Below are 10 crystals that contain platinum. Their maximum zone-centre phonon frequency without LO shift, shear modulus and elastic constant C11 come from calculations with SevenNet-0, run in SevenNet.

| crystal | structure | max. phonon at Γ, no LO shift (cm⁻¹) | shear modulus (GPa) | C11 (GPa) |
|---|---|---|---|---|
| Co3Pt4Sn4 | P3m1 | 192.6 | 8 | 151.2 |
| Ni2PtSi6 | P-3m1 | 362.3 | 14 | 169.2 |
| Ni4PtSi10 | R-3m | 358.2 | 18 | 175.9 |
| Sc2PdPtBi2 | R3m | 168.6 | 18 | 118.8 |
| Ga2Pt8Te | P4/mmm | 154.2 | 27 | 207.8 |
| Al2CuPtRu2 | P4/mmm | 369.8 | 43 | 193.0 |
| CoPtSi | half-Heusler | 360.7 | 43 | 252.7 |
| NiCuPt2 | P-6m2 | 233.6 | 55 | 336.0 |
| Mn2Ni3Pt3 | P4mm | 244.8 | 55 | 235.8 |
| Fe2Ni9Pt | P-3m1 | 281.2 | 60 | 314.3 |

Of all the crystals here, Fe2Ni9Pt has the highest shear modulus, with 60 GPa. The lowest shear modulus is found for Co3Pt4Sn4, with 8 GPa. Most crystals with a higher elastic constant C11 also have a higher shear modulus. This is a tendency, not a strict rule. Ni2PtSi6 and Sc2PdPtBi2 go against this tendency. Ni2PtSi6 has the higher elastic constant C11 of the two (169.2 GPa and 118.8 GPa), but its shear modulus of 14 GPa is lower than that of Sc2PdPtBi2, which is 18 GPa.